Calculated mean nearest-neighbour distance, effective hole mass and band gap for crystals of space group P-4m2

Values of mean nearest-neighbour distance, effective hole mass and band gap for 6 crystals of space group P-4m2. They were calculated in Quantum ESPRESSO with AM05. Mean atomic mass does not depend on the calculations. The formula fixes it.

```
crystal  mean nearest-neighbour distance (Å)  mean atomic mass (u)  hole mass (mₑ)  band gap (eV)
Cd2TeSe                               2.7084                107.85            0.12            0.4
Zn2TeSe                               2.5105                 84.33            0.19            1.0
Cd2SeS                                2.5649                 83.96            0.22            0.7
ScNbO4                                2.0043                 33.64            1.29            1.9
GeSiC2                                1.9159                 31.18            0.41            1.4
TiSiC2                                1.9380                 24.99            1.19            0.4
```

- Cd2TeSe has the largest mean nearest-neighbour distance in the table, 2.7084 Å. GeSiC2 has the smallest mean nearest-neighbour distance, 1.9159 Å.
- A larger mean nearest-neighbour distance mostly goes with a higher mean atomic mass in this table.
- Cd2SeS goes against this: its mean nearest-neighbour distance is larger than that of Zn2TeSe (2.5649 Å against 2.5105 Å), yet its mean atomic mass is lower (83.96 u against 84.33 u).